# Data on titanium vacancies: maximum atomic spin moment, gap between filled and empty levels and defect formation energy

Each of the 8 titanium vacancies below appears with its maximum atomic spin moment, gap between filled and empty levels and defect formation energy, computed with r2SCAN in VASP.

| crystal | crystal structure | defect | max. spin moment of an atom (μB) | gap between filled and empty levels (eV) | defect formation energy (eV) |
|---|---|---|---|---|---|
| TiO2 | Pbcn | Ti vacancy, cell of 23 atoms | 0.72 | 0.3 | 5.941 |
| ZrHf2TiO8 | I-4 | Ti vacancy, cell of 47 atoms | 0.68 | 0.9 | 15.426 |
| TiSiO4 | C2/m | Ti vacancy, cell of 35 atoms | 0.86 | 0.8 | 13.109 |
| HfTiO4 | P2_1/m | Ti vacancy, cell of 23 atoms | 0.77 | 0.7 | 13.365 |
| ZrHfTi2O8 | Cm | Ti vacancy (site 1 of 2), cell of 35 atoms | 1.08 | 0.7 | 16.749 |
| HfTi3O8 | Immm | Ti vacancy (site 1 of 2), cell of 35 atoms | 0.37 | 0.0 | 15.162 |
| KLaTi2O6 | P4/mmm | Ti vacancy, cell of 39 atoms | 0.79 | 0.0 | 15.802 |
| TiCoSb | half-Heusler | Ti vacancy, cell of 23 atoms | 0.85 | 0.0 | 3.687 |

No clear connection between gap between filled and empty levels and defect formation energy appears in these data. The defects are neutral, and their energies are for atoms exchanged with the pure elements.